Point defects in crystals that contain hafnium: calculated maximum shift of a host atom and maximum gap near the Fermi level

For 9 point defects in crystals that contain hafnium, the maximum shift of a host atom and maximum gap near the Fermi level given below were obtained from PBEsol calculations performed in VASP 6.6.1.

| crystal | crystal structure | defect | max. shift of a host atom (Å) | max. gap near the Fermi level (eV) |
|---|---|---|---|---|
| ZrHfO4 | I4_1/a | Hf vacancy, cell of 23 atoms | 0.4 | 3.457 |
| HfSi2GeO8 | Pmm2 | H interstitial, cell of 25 atoms | 0.2 | 2.770 |
| ZrHf2TiO8 | P2 | Ti-on-Hf antisite (site 2 of 2), cell of 36 atoms | 0.1 | 2.673 |
| Zr2HfTiO8 | I-42m | Hf interstitial, cell of 25 atoms | 0.3 | 2.412 |
| ZrHf2GeO8 | P2/m | Li interstitial, cell of 25 atoms | 0.4 | 2.396 |
| HfTi3O8 | C222 | Xe interstitial, cell of 37 atoms | 1.5 | 2.365 |
| HfSnO4 | Cmmm | O vacancy (next to 2 Hf and 1 Sn), +3% biaxial strain in the (001) plane, cell of 23 atoms | 0.7 | 1.927 |
| HfSi5N8 | I-4 | Si vacancy (site 1 of 2), cell of 27 atoms | 0.9 | 1.045 |
| HfSnS4 | Imma | S vacancy (next to 1 Hf and 2 Sn), cell of 23 atoms | 0.5 | 0.230 |

Crystals with a larger maximum gap near the Fermi level tend to have a smaller maximum shift of a host atom. The Xe interstitial in HfTi3O8 and the S vacancy in HfSnS4 depart from this tendency. The Xe interstitial in HfTi3O8 has the larger maximum gap near the Fermi level (2.365 eV against 0.230 eV), yet its maximum shift of a host atom (1.5 Å) is larger than that of the S vacancy in HfSnS4 (0.5 Å).